### Change in volume per atom and substitution energy of point defects in crystals that contain magnesium: calculated values

For each of 15 point defects in crystals that contain magnesium, the change in volume per atom and substitution energy were calculated with PBEsol using VASP and are given in the table below.

```json
[
  {"crystal": "Li2Mg2BiAs", "crystal structure": "P-4m2", "defect": "Cu-doped, cell of 24 atoms", "change in volume (%)": -2.9, "substitution energy (eV)": 1.6},
  {"crystal": "MgAgSb", "crystal structure": "I-4m2", "defect": "S-doped, +1.2% biaxial strain in the (001) plane, cell of 24 atoms", "change in volume (%)": -1.1, "substitution energy (eV)": 0.3},
  {"crystal": "MgZn3O4", "crystal structure": "P3m1", "defect": "Li-doped, cell of 32 atoms", "change in volume (%)": -1.0, "substitution energy (eV)": 3.2},
  {"crystal": "Mg2GeO4", "crystal structure": "spinel", "defect": "Si-doped, cell of 56 atoms", "change in volume (%)": -0.8, "substitution energy (eV)": -3.0},
  {"crystal": "Mg3Sb2", "crystal structure": "P-3m1", "defect": "Li-doped, cell of 30 atoms", "change in volume (%)": -0.8, "substitution energy (eV)": 0.0},
  {"crystal": "MgSiN2", "crystal structure": "R-3m", "defect": "Li-doped, cell of 28 atoms", "change in volume (%)": -0.7, "substitution energy (eV)": 1.5},
  {"crystal": "Y2MgC2", "crystal structure": "P-6m2", "defect": "Ag-doped, cell of 35 atoms", "change in volume (%)": -0.3, "substitution energy (eV)": 1.1},
  {"crystal": "MgZn5O6", "crystal structure": "P3m1", "defect": "N-doped, cell of 36 atoms", "change in volume (%)": -0.1, "substitution energy (eV)": 4.4},
  {"crystal": "Mg2Zn3HgS6", "crystal structure": "P3m1", "defect": "Li-doped, cell of 36 atoms", "change in volume (%)": -0.1, "substitution energy (eV)": 0.2},
  {"crystal": "MgAg3", "crystal structure": "I4/mmm", "defect": "Cd-doped, cell of 32 atoms", "change in volume (%)": 0.3, "substitution energy (eV)": 0.5},
  {"crystal": "SrMgCuSb2", "crystal structure": "P3m1", "defect": "Te-doped, cell of 30 atoms", "change in volume (%)": 0.6, "substitution energy (eV)": -1.4},
  {"crystal": "Mg3CuO4", "crystal structure": "Pm-3m", "defect": "Ga-doped, cell of 32 atoms", "change in volume (%)": 1.1, "substitution energy (eV)": -2.5},
  {"crystal": "Mg2Zn4Se3S3", "crystal structure": "P3m1", "defect": "Ga-doped, cell of 36 atoms", "change in volume (%)": 1.2, "substitution energy (eV)": 1.3},
  {"crystal": "MgZnCdO3", "crystal structure": "Cm", "defect": "Br-doped, cell of 24 atoms", "change in volume (%)": 7.2, "substitution energy (eV)": 2.9},
  {"crystal": "Mg6ZnCdO8", "crystal structure": "P4/mmm", "defect": "As-doped, cell of 32 atoms", "change in volume (%)": 15.8, "substitution energy (eV)": 7.8}
]
```

The substitution energy is highest for As-doped Mg6ZnCdO8, at 7.8 eV, and lowest for Si-doped Mg2GeO4, at -3.0 eV. Sorting by change in volume per atom gives no clear ordering of the substitution energy. Averaged over the 6 crystals that contain zinc, the substitution energy is 3.3 eV. Over the remaining crystals it is -0.2 eV. Each defect is neutral, and its energy is taken with respect to the pure elements as the source or sink of atoms.